# Table: maximum atomic spin moments for crystals that contain manganese

Runs with r2SCAN in VASP 6.6.1 give the maximum atomic spin moments of 14 crystals that contain manganese shown below. The crystal structures come from an earlier relaxation with PBE+U. The formula alone fixes the mean atomic mass, so no calculation enters that column.

```
crystal             max. spin moment of an atom (μB)  mean atomic mass (u)
KNaMn4O8 (Pmmn)                                 3.75                 29.27
V2Mn3O8 (Cmce)                                  4.46                 30.36
Mn2NiF6 (P4_2/mnm)                              4.61                 31.40
Mn11NiO16 (P2)                                  4.43                 32.82
MgMnRu3O8 (P6_3mc)                              4.30                 39.27
CsMnAs3O9 (R3)                                  4.54                 39.76
Cs2KMn3F9 (R3m)                                 4.60                 42.71
Cs2SrMn2F8 (R-3m)                               4.54                 47.33
Mn2Ag2TeO6 (C2/m)                               4.52                 49.93
Ba3Nb2MnO9 (P-3m1)                              4.49                 53.12
Mn2BiSbO6 (Cmcm)                                4.48                 53.66
Rb2MnW3O12 (R-3m)                               2.78                 53.85
MnTl3CoO8 (P2_1/m)                              0.05                 65.77
MnHg4B2O6 (Pnnm)                                4.51                 74.99
```

In this set, maximum atomic spin moments do not follow mean atomic masses in any clear way. At the top in maximum atomic spin moment stands Mn2NiF6 with 4.61 μB, at the bottom MnTl3CoO8 with 0.05 μB.